The table below lists maximum gap near the Fermi level, change in volume per atom and distance to the site's neighbours for 12 point defects in crystals that contain zirconium, all calculated with PBEsol in Quantum ESPRESSO 7.5.

| crystal | crystal structure | defect | max. gap near the Fermi level (eV) | change in volume (%) | mean distance to neighbours (Å) |
|---|---|---|---|---|---|
| BaSrZr2O6 | Imm2 | 8.33% Cl | 3.3 | 5.43 | 2.49 |
| ZrO2 | P4_2/mnm | 25% F | 3.0 | 4.89 | 2.29 |
| Sr3ZrTi2O9 | P-3m1 | Bi-doped, cell of 45 atoms | 1.2 | 3.45 | 2.17 |
| BaZrO3 | cubic perovskite | 16.7% N | 1.7 | 2.02 | 2.17 |
| ZrSi3O8 | C2 | N-doped, cell of 24 atoms | 3.6 | 1.97 | 1.70 |
| ZrHfTi2O8 | Pm | N-doped, cell of 24 atoms | 1.9 | 1.07 | 1.96 |
| Sr2ZrTiO6 | I4/m | N-doped, cell of 30 atoms | 2.0 | 0.67 | 2.05 |
| Li2ZrMoO6 | R3 | W-doped, cell of 40 atoms | 3.1 | 0.07 | 1.93 |
| ZrHf3O8 | Pmm2 | Sc-doped, cell of 24 atoms | 4.4 | −0.06 | 2.09 |
| ZrHfO4 | P-4m2 | Cu-doped, cell of 24 atoms | 3.4 | −0.91 | 1.96 |
| ZrGeO4 | I4_1/a | 25% Si | 4.0 | −1.44 | 1.67 |
| Zr3HfO8 | Amm2 | Ti-doped, cell of 24 atoms | 3.5 | −1.67 | 1.88 |

- The change in volume per atom ranges from −1.67 % for Ti-doped Zr3HfO8 to 5.43 % for BaSrZr2O6 with 8.33% Cl.
- In most cases, a crystal whose change in volume per atom is larger also has a larger distance to the site's neighbours.
- Against the trend, N-doped ZrSi3O8 combines a larger change in volume per atom than Sc-doped ZrHf3O8 (1.97 % versus −0.06 %) with a smaller distance to the site's neighbours (1.70 Å versus 2.09 Å).